## Calculated values: volume per atom, Poisson's ratio, elastic constant C44 and transverse speed of sound of crystals that contain oxygen

All values below are calculated results, not measurements: volume per atom, Poisson's ratio, elastic constant C44 and transverse speed of sound of 16 crystals that contain oxygen, obtained with MACE-MPA-0 using MACE 0.3.16.

| crystal | volume per atom (Å³) | Poisson's ratio | C44 (GPa) | transverse speed of sound (km/s) |
|---|---|---|---|---|
| BaSnO3 (cubic perovskite) | 14.65 | 0.241 | 82 | 3.47 |
| BaSrHfGeO6 (F-43m) | 13.07 | 0.243 | 107 | 3.69 |
| BaCaSn2O6 (P4/mmm) | 14.04 | 0.262 | 70 | 3.64 |
| La2ScInO6 (R3) | 14.27 | 0.267 | 55 | 2.96 |
| Ba2FeBiO6 (Fm-3m) | 14.79 | 0.268 | 71 | 2.98 |
| SrCaZr2O6 (Fm-3m) | 14.59 | 0.275 | 66 | 4.28 |
| LaScAl2O6 (P4/mmm) | 10.37 | 0.277 | 98 | 4.42 |
| YTiAl2O6 (P4/mmm) | 9.94 | 0.281 | 76 | 4.70 |
| Li2VBiO6 (P4/m) | 11.71 | 0.288 | 43 | 3.33 |
| Sr2RuSnO6 (Fm-3m) | 13.34 | 0.292 | 62 | 3.38 |
| ZnSn2PbO6 (R3) | 13.09 | 0.315 | 54 | 2.79 |
| BaTa2PbO6 (P4/mmm) | 13.97 | 0.327 | 51 | 2.65 |
| MgCdO2 (R3m) | 14.52 | 0.352 | 24 | 2.55 |
| LuScTi2O6 (P-3m1) | 12.07 | 0.353 | 67 | 3.20 |
| SrPbO2 (P-3m1) | 17.86 | 0.353 | 21 | 1.81 |
| Zr2HfSiO8 (R-3m) | 10.42 | 0.356 | 180 | 3.29 |

Of all entries, Zr2HfSiO8 has the highest elastic constant C44, at 180 GPa. SrPbO2 has the lowest, at 21 GPa. There is a positive tendency between transverse speed of sound and elastic constant C44. Where the transverse speed of sound is higher, the elastic constant C44 is mostly higher too.

Compare SrCaZr2O6 with Zr2HfSiO8: transverse speed of sound 4.28 km/s against 3.29 km/s, so SrCaZr2O6 has the higher transverse speed of sound. Its elastic constant C44, 66 GPa, is still lower than the 180 GPa of Zr2HfSiO8. A further exception is Sr2RuSnO6 against Ba2FeBiO6. Sr2RuSnO6 has 3.38 km/s for transverse speed of sound and Ba2FeBiO6 has 2.98 km/s, so Sr2RuSnO6 has the higher transverse speed of sound, while the elastic constant C44 of Sr2RuSnO6 (62 GPa) is lower than that of Ba2FeBiO6 (71 GPa). With transverse speed of sound at 3.33 km/s and 3.29 km/s, Li2VBiO6 and Zr2HfSiO8 are almost equal there, yet their elastic constant C44 differs: 43 GPa against 180 GPa.